Calculations with SevenNet-0+D3(BJ) in SevenNet 0.13.0 give the maximum shift of a host atom and outward shift of the neighbours of 12 point defects in crystals that contain silicon, collected in the table.

| crystal | crystal structure | defect | max. shift of a host atom (Å) | mean outward shift of neighbours (Å) |
|---|---|---|---|---|
| SiP2 | Pbam | Si vacancy (site 1 of 2), cell of 47 atoms | 1.26 | -0.31 |
| Si3GeO8 | C2 | Si vacancy (site 2 of 2), cell of 47 atoms | 0.99 | -0.21 |
| SnSiO4 | P2 | O vacancy (site 1 of 6), cell of 35 atoms | 0.70 | 0.32 |
| Ca3SiO5 | R3m | Ca vacancy (site 1 of 3), cell of 26 atoms | 0.52 | 0.25 |
| CrSiTe3 | – | Cr-on-Si antisite, sheet, cell of 30 atoms | 0.49 | -0.06 |
| SiGe | Cm | Ge vacancy (site 3 of 4), −2% biaxial strain in the (11-20) plane, cell of 31 atoms | 0.39 | -0.33 |
| HfSi2SnO8 | I-4m2 | O vacancy (2-fold site), cell of 35 atoms | 0.27 | -0.24 |
| TiSiN2O | Cc | N vacancy (next to 2 Si and 1 Ti), cell of 29 atoms | 0.23 | -0.20 |
| Zr2SiGeO8 | I-4 | O vacancy (next to 1 Si), cell of 23 atoms | 0.20 | -0.19 |
| Si4SnC5 | R3m | Si vacancy (site 1 of 4), cell of 29 atoms | 0.15 | 0.09 |
| SiC | P6_3mc | Si vacancy (site 3 of 3), cell of 47 atoms | 0.14 | 0.10 |
| MgSiO3 | R3c | Mg vacancy, cell of 39 atoms | 0.13 | 0.07 |

The largest outward shift of the neighbours belongs to the O vacancy in SnSiO4 (0.32 Å), the smallest to the Ge vacancy in SiGe (-0.33 Å). Knowing the maximum shift of a host atom of a crystal in this table says little about its outward shift of the neighbours. The mean outward shift of the neighbours is -0.24 Å among the 3 crystals that contain germanium and 0.00 Å among the others.